For 6 crystals that contain phosphorus we calculated the maximum zone-centre phonon frequency without LO shift, Poisson's ratio and mean nearest-neighbour distance with rev-vdW-DF2 in VASP, and the results are gathered in the table below.

```
crystal	max. phonon at Γ, no LO shift (cm⁻¹)	Poisson's ratio	mean nearest-neighbour distance (Å)
BiP5 (Cm)	423	0.2271	2.3211
SbP5 (Cm)	428	0.1994	2.3071
GaP (P6_3/mmc)	437	0.3224	2.2571
AsP5 (Cm)	453	0.1912	2.2757
BP (P-6m2)	966	0.2306	1.8532
B3PN2 (Cm)	1186	0.2383	1.5471
```

The mean nearest-neighbour distance and the maximum zone-centre phonon frequency without LO shift broadly move in opposite directions here, with a larger mean nearest-neighbour distance typically paired with a lower maximum zone-centre phonon frequency without LO shift. One exception to this is AsP5, which has a larger mean nearest-neighbour distance than GaP (2.2757 Å against 2.2571 Å), yet its maximum zone-centre phonon frequency without LO shift of 453 cm⁻¹ is higher than the 437 cm⁻¹ of GaP. The series AsP5 453 cm⁻¹, SbP5 428 cm⁻¹, BiP5 423 cm⁻¹ replaces one element by the next heavier one in its group, and the maximum zone-centre phonon frequency without LO shift decreases each time.